**Mean nearest-neighbour distance and band gap for a set of crystals of space group Cmmm that contain oxygen**

The mean nearest-neighbour distance and band gap given below were computed for 9 crystals of space group Cmmm that contain oxygen at the PBE level, with VASP used for all runs. As is usual for PBE, the calculated band gaps are expected to be smaller than measured gaps. Whether each of these crystals can be made is not settled by calculations like these, and some exist only on paper.

| crystal | mean nearest-neighbour distance (Å) | band gap (eV) |
|---|---|---|
| Ba2Cl2O | 2.88 | 2.92 |
| MgZnGe2O4 | 2.17 | 0.00 |
| TaW2O8 | 1.95 | 0.00 |
| HfW3S4O4 | 2.17 | 0.00 |
| SrFe4PbO6 | 2.04 | 0.00 |
| HfTiS2O2 | 2.19 | 0.00 |
| Nb3O7F | 1.98 | 1.62 |
| PtRhO4 | 1.99 | 0.00 |
| Ta3O7F | 1.98 | 2.26 |

When band gap is compared with mean nearest-neighbour distance, no clear pattern is found for these crystals. The largest mean nearest-neighbour distance in the table is found for Ba2Cl2O (2.88 Å), and the smallest mean nearest-neighbour distance for TaW2O8 (1.95 Å).